My calculations with HSE06 in VASP gave the maximum atomic spin moments of the 6 crystals that contain oxygen shown in the table. All structures were taken from an earlier relaxation with r2SCAN+D3(BJ). The column with the mean atomic mass only depends on the formula, so it is not a calculated result.

| crystal | structure | mean atomic mass (u) | max. spin moment of an atom (μB) |
|---|---|---|---|
| CuPbH12N2O6 | P-1 | 18.49 | 0.70 |
| CuSiH12N2O6 | P-1 | 10.35 | 0.70 |
| CuGeH12N2O6 | P-1 | 12.38 | 0.71 |
| CuSnH12N2O6 | P-1 | 14.47 | 0.71 |
| Ca2FeClO3 | P4/nmm | 31.35 | 4.17 |
| Cd2FeClO3 | P4/nmm | 52.02 | 4.18 |

There is a rough trend in the table. The crystals with a larger maximum atomic spin moment usually also have a higher mean atomic mass. I noticed at least one case that does not fit. With 0.71 μB, the maximum atomic spin moment of CuGeH12N2O6 is larger than the 0.70 μB of CuPbH12N2O6, but the mean atomic mass of CuGeH12N2O6 is lower, at 12.38 u against 18.49 u. Although the maximum atomic spin moment of Ca2FeClO3 (4.17 μB) hardly differs from that of Cd2FeClO3 (4.18 μB), the mean atomic mass is 31.35 u in one case and 52.02 u in the other.